## Crystals that contain vanadium: formation energy and degree of spin polarisation near the Fermi level

Here are 14 crystals that contain vanadium. The formation energy and degree of spin polarisation near the Fermi level in each row come from r2SCAN calculations run in VASP.

```
crystal      structure  formation energy (eV/atom)  degree of spin polarisation (%)
VTlAgF6          F-43m                     -2.4572                            100.0
VHO2              Cmcm                     -2.0204                            100.0
HfVO4             R-3m                     -3.0419                            100.0
VO2           P4_2/mnm                     -2.6670                            100.0
VCdO3           I4/mcm                     -2.0756                            100.0
VNiO3              R-3                     -2.0559                             99.9
Ca2TiVO6        P4/mmm                     -3.2204                             98.3
VNiSi     half-Heusler                     -0.3707                             96.1
VCl          rock salt                     -0.2587                             78.1
MgVN2         P6_3/mmc                     -1.2051                             70.4
Hf3V2N5           Immm                     -1.7427                             43.7
Zr2HfVN4          C2/m                     -1.8227                             39.5
V3Ge          P6_3/mmc                     -0.2534                             27.1
VAg3        Cu3Au type                      0.2586                             26.1
```

Crystals with a higher degree of spin polarisation near the Fermi level mostly have a lower formation energy. Compare VHO2 and Ca2TiVO6. The degree of spin polarisation near the Fermi level of VHO2 is higher, 100.0 % against 98.3 %, but its formation energy is higher: -2.0204 eV/atom against -3.2204 eV/atom.